Computed maximum zone-centre phonon frequency without LO shift, elastic constant C44 and elastic constant C12 for a set of crystals of space group R-3m

Using UPET with PET-OMat-S+D3(BJ), we calculated the maximum zone-centre phonon frequency without LO shift, elastic constant C44 and elastic constant C12 of 9 crystals of space group R-3m. The table summarizes the values. No calculation was needed for the mean atomic mass, since it follows from the formula.

| crystal | max. phonon at Γ, no LO shift (cm⁻¹) | mean atomic mass (u) | C44 (GPa) | C12 (GPa) |
|---|---|---|---|---|
| InAuCl4 | 414 | 75.6 | 10.6 | 28.4 |
| LiInCl4 | 345 | 43.9 | 21.6 | 36.9 |
| PbBi6Se10 | 179 | 132.4 | 23.5 | 24.4 |
| BaNb2P2O11 | 1136 | 35.1 | 48.9 | 68.7 |
| ZrGe5N8 | 821 | 40.5 | 130.9 | 98.6 |
| HfGe5N8 | 829 | 46.7 | 134.8 | 102.6 |
| Sc2Al2InN5 | 709 | 32.9 | 136.9 | 129.1 |
| LuTaO4 | 711 | 70.0 | 154.0 | 151.4 |
| TaVO4 | 679 | 49.3 | 158.1 | 145.9 |

In most cases, a higher elastic constant C12 goes together with a higher elastic constant C44. One exception: InAuCl4 has a higher elastic constant C12 than PbBi6Se10 (28.4 GPa against 24.4 GPa), while the elastic constant C44 of InAuCl4 is lower (10.6 GPa against 23.5 GPa). The highest elastic constant C44 in the table belongs to TaVO4 (158.1 GPa), and the lowest belongs to InAuCl4 (10.6 GPa). Taking the 3 crystals that contain nitrogen as one group, their mean elastic constant C44 is 134.2 GPa. The remaining crystals have a mean of 69.5 GPa.